Crystals that contain chlorine: formation energy, band gap and volume per atom

For 19 crystals that contain chlorine we calculated the formation energy, band gap and volume per atom with r2SCAN+rVV10, using the unnamed plane-wave code. The results are collected in the table below. Mean atomic masses were computed from the chemical formulae and do not depend on the calculations.

\begin{tabular}{lrrrrr}
\hline
crystal & structure & formation energy (eV/atom) & mean atomic mass (u) & band gap (eV) & volume per atom (Å³) \\
\hline
Lu2Bi2AsCl & P3m1 & -0.7537 & 146.4 & 0.0 & 28.2 \\
TiFeCl6 & R3 & -1.6070 & 39.6 & 0.0 & 22.8 \\
PdIClO8 & R3 & 0.0278 & 36.1 & 0.0 & 14.2 \\
PtIClO8 & R3 & 0.0847 & 44.1 & 0.5 & 14.3 \\
TiGaCl6 & R3 & -1.6743 & 41.3 & 0.5 & 23.7 \\
TiCoCl6 & R3 & -1.5808 & 39.9 & 1.2 & 22.6 \\
K2SnPbCl6 & P4/mmm & -1.6100 & 61.7 & 1.4 & 34.2 \\
K2PdCl4 & P4/mmm & -1.6598 & 46.6 & 1.6 & 28.1 \\
Li2ReCl6 & R-3 & -1.4452 & 45.9 & 1.7 & 21.1 \\
Cs2Pb2I3Cl3 & P-4m2 & -1.5459 & 116.7 & 1.9 & 43.1 \\
Tl2ICl & Amm2 & -1.0192 & 142.8 & 2.1 & 34.5 \\
SrCaNCl & R3m & -1.8081 & 44.3 & 2.4 & 20.6 \\
Na2Li4MnCl8 & I4/mmm & -2.0204 & 27.5 & 3.5 & 19.6 \\
SiHCl2 & P2\_1/c & -0.9091 & 25.0 & 5.0 & 22.6 \\
Sr5Br8Cl2 & P4/n & -2.7086 & 76.5 & 5.1 & 30.3 \\
BaCl2 & Pnma & -3.0309 & 69.4 & 5.4 & 28.9 \\
Ca3MgCl8 & C2/m & -2.6249 & 35.7 & 5.5 & 26.2 \\
Ba4Cl5F3 & Pm & -3.4479 & 65.3 & 5.7 & 25.1 \\
CaMg3Cl8 & C2/m & -2.3469 & 33.0 & 6.0 & 23.5 \\
\hline
\end{tabular}

Cs2Pb2I3Cl3 shows the largest volume per atom (43.1 Å³) and PdIClO8 the smallest (14.2 Å³). A larger volume per atom is, on the whole, accompanied by a higher mean atomic mass. This tendency is not without exceptions. Ca3MgCl8 has a larger volume per atom than Li2ReCl6 (26.2 Å³ against 21.1 Å³), yet its mean atomic mass is lower (35.7 u against 45.9 u). The same holds for CaMg3Cl8 relative to PtIClO8. Although the volume per atom of CaMg3Cl8 (23.5 Å³) is larger than that of PtIClO8 (14.3 Å³), the mean atomic mass of CaMg3Cl8 (33.0 u) is lower than that of PtIClO8 (44.1 u). Although their volumes per atom are nearly equal, at 28.2 Å³ for Lu2Bi2AsCl and 28.1 Å³ for K2PdCl4, the two crystals differ markedly in mean atomic mass: 146.4 u against 46.6 u.